Table of band gaps for crystals of space group Pmm2 that contain phosphorus

This table gives the band gaps of 8 crystals of space group Pmm2 that contain phosphorus, as obtained from PW91 calculations carried out in Quantum ESPRESSO 7.5. All structures were taken from an earlier relaxation with PBEsol. No calculation is needed for the mean atomic mass, which follows from the formula.

\begin{tabular}{lrr}
\hline
crystal & band gap (eV) & mean atomic mass (u) \\
\hline
In4Sb3P & 0.000 & 106.9 \\
TaNb2VAs2P2 & 0.000 & 78.7 \\
In4SbAs2P & 0.000 & 95.2 \\
In4As3P & 0.000 & 89.4 \\
Al4BiSbP2 & 0.220 & 62.6 \\
LaAlAsP & 0.342 & 67.9 \\
Al4SbAsP2 & 0.532 & 45.8 \\
AlInAsP & 0.802 & 61.9 \\
\hline
\end{tabular}

Al4BiSbP2 and AlInAsP have nearly the same mean atomic mass (62.6 u and 61.9 u), but their band gap differs clearly: 0.220 eV for Al4BiSbP2 and 0.802 eV for AlInAsP. In most cases, a higher mean atomic mass goes together with a smaller band gap. A comparison of LaAlAsP with Al4BiSbP2 runs against this tendency: LaAlAsP has a higher mean atomic mass (67.9 u against 62.6 u), and yet its band gap, 0.342 eV, is larger than the 0.220 eV of Al4BiSbP2. Not all of these crystals are necessarily possible to make. Calculations like these cannot settle that, and some are known only on paper.